For 17 phosphorus-doped crystals, the density of states near the Fermi level and change in volume per atom given here were obtained from r2SCAN calculations carried out with VASP.

\begin{tabular}{lrrrr}
\hline
crystal & crystal structure & defect & DOS within 0.4 eV of the Fermi level (states/eV per atom) & change in volume (\%) \\
\hline
ScTaN2 & P6\_3/mmc & P-doped, cell of 32 atoms & 0.044 & 3.490 \\
YC2 & I4/mmm & P-doped, cell of 24 atoms & 0.244 & 3.073 \\
Nb2C & Pnma & P-doped, cell of 24 atoms & 0.379 & 3.011 \\
Ta2C & CdI2 type & P-doped, cell of 27 atoms & 0.285 & 2.700 \\
Hf2InC & P6\_3/mmc & P-doped, cell of 32 atoms & 0.283 & 2.302 \\
Ti3SiC2 & P6\_3/mmc & P-doped, cell of 48 atoms & 0.321 & 1.888 \\
WB2 & P6\_3/mmc & P-doped, cell of 48 atoms & 0.278 & 1.818 \\
Ge & diamond & P-doped, cell of 32 atoms & 0.191 & 0.194 \\
Cu3AsS4 & P-43m & P-doped, cell of 32 atoms & 0.371 & -0.062 \\
Si4Ge3C & R3m & P-doped, cell of 32 atoms & 0.110 & -0.194 \\
ZrCuSiAs & P4/nmm & P-doped, cell of 32 atoms & 0.166 & -0.740 \\
PdAs2 & Pa-3 & P-doped, cell of 24 atoms & 0.204 & -0.879 \\
Si3GeC2 & I-4m2 & P-doped, cell of 30 atoms & 0.101 & -0.885 \\
Si7Ge & R3 & P-doped, cell of 32 atoms & 0.152 & -1.059 \\
PdTe2 & CdI2 type & P-doped, cell of 27 atoms & 0.420 & -1.350 \\
Si2GeSnC2 & I-4m2 & P-doped, cell of 30 atoms & 0.100 & -3.429 \\
IrO2 & P4\_2/mnm & P-doped, cell of 24 atoms & 0.388 & -3.628 \\
\hline
\end{tabular}

Within this set, knowing the density of states near the Fermi level of a crystal says little about its change in volume per atom.